Crystals that contain tin compared by volume per atom, Fermi velocity and density

This table covers 6 crystals that contain tin. Its columns give the volume per atom, Fermi velocity and density, computed with PBE using VASP.

| crystal | structure | volume per atom (Å³) | mean Fermi velocity (×10⁵ m/s) | density (g/cm³) |
|---|---|---|---|---|
| SiSn | rock salt | 22.555 | 12.6 | 5.404 |
| La2CdSn | Amm2 | 32.481 | 1.8 | 6.505 |
| MoGeSnC | P3m1 | 18.774 | 4.0 | 6.618 |
| SnPb | zinc blende | 40.420 | 7.8 | 6.694 |
| CuSn2 | I4/mmm | 22.131 | 9.5 | 7.527 |
| AgSn2 | I4/mmm | 24.297 | 9.6 | 7.866 |

AgSn2 has the highest density here, 7.866 g/cm³. SiSn has the lowest, 5.404 g/cm³. The Fermi velocity and the density do not track each other here. Knowing one tells you little about the other.

Keep in mind that PBE tends to overestimate volumes a little. That makes the densities slightly too low.